### Films that contain tantalum and their calculated density of states near the Fermi level and surface energy

Table 1 gives calculated values of density of states near the Fermi level and surface energy for 12 films that contain tantalum. The calculations used PBEsol and were run in the unnamed code.

```
crystal	crystal structure	film	DOS within 0.2 eV of the Fermi level (states/eV per atom)	surface energy (J/m²)
TaAsP(010)	C2/m	10.0 Å	0.286	2.0
Ta2WCN2(010)	Amm2	13.2 Å	0.334	3.6
TiTaWC3(11-20)	P3m1	9.2 Å	0.388	3.3
HfTaNbC3(010)	Imm2	11.2 Å	0.407	1.9
HfTa2Si6(001)	C222	19.9 Å	0.420	2.6
TaNbC2(10-10)	P-3m1	10.8 Å	0.449	2.2
Ta3CN2(010)	Cm	8.9 Å	0.461	3.2
TaAl5Rh4(110)	P4/mmm	6.2 Å	0.664	2.2
TaWC(11-20)	P3m1	9.2 Å	0.667	3.9
TaNbC(11-20)	P3m1	4.7 Å	0.805	3.5
Ta2CoRu(110)	P4/mmm	6.4 Å	0.820	2.4
TaPd8(100)	I4/mmm	8.2 Å	1.056	2.1
```

The surface energy ranges from 1.9 J/m² for HfTaNbC3(010) to 3.9 J/m² for TaWC(11-20). Within this table, the surface energy and the density of states near the Fermi level show no evident correlation. The 3 crystals that contain tungsten have a mean surface energy of 3.6 J/m². The remaining crystals average 2.5 J/m².